Here are formation energy, density, Debye temperature and mean nearest-neighbour distance for 13 crystals that contain germanium. Every value was calculated with PBE, using VASP 6.6.1.

\begin{tabular}{lrrrr}
\hline
crystal & formation energy (eV/atom) & density (g/cm³) & elastic Debye temperature (K) & mean nearest-neighbour distance (Å) \\
\hline
Si2GeO6 (C2) & -2.3949 & 3.038 & 467.4 & 1.645 \\
Si4GeSn3 (P-43m) & 0.1419 & 4.261 & 338.9 & 2.529 \\
SiGe3 (P-4m2) & 0.0159 & 4.476 & 393.6 & 2.446 \\
GeSnS2 (Cm) & -0.2988 & 4.550 & 251.9 & 2.608 \\
Si3GeO8 (Cmmm) & -2.3478 & 4.665 & 998.7 & 1.791 \\
ZnGeAs2 (R3m) & -0.1050 & 5.032 & 269.8 & 2.459 \\
MgZnGeO4 (Imma) & -1.9217 & 5.072 & 600.4 & 1.892 \\
GeSn (Pmma) & 0.0597 & 5.280 & 233.2 & 2.635 \\
Ge4Te3S (R3m) & -0.1038 & 5.442 & 213.6 & 2.668 \\
HfSi2GeO8 (Pmmm) & -2.4081 & 6.165 & 711.2 & 1.862 \\
Ge3Pb (Cmcm) & 0.1548 & 6.189 & 216.8 & 2.558 \\
CeNi2SiGe (I4mm) & -0.7353 & 7.372 & 354.3 & 2.490 \\
HfPtGe (half-Heusler) & -0.9725 & 12.610 & 272.1 & 2.672 \\
\hline
\end{tabular}

- There is a tendency for mean nearest-neighbour distance and Debye temperature to move in opposite directions: where the mean nearest-neighbour distance is larger, the Debye temperature is usually lower.
- Against the tendency, HfPtGe and Ge3Pb stand the other way round in Debye temperature: HfPtGe has the larger mean nearest-neighbour distance (2.672 Å vs. 2.558 Å), but a Debye temperature of 272.1 K, which is higher than 216.8 K.
- Si4GeSn3 and ZnGeAs2 break the pattern as well. The mean nearest-neighbour distance of Si4GeSn3 is larger, at 2.529 Å compared with 2.459 Å, but its Debye temperature (338.9 K) is higher than that of ZnGeAs2 (269.8 K).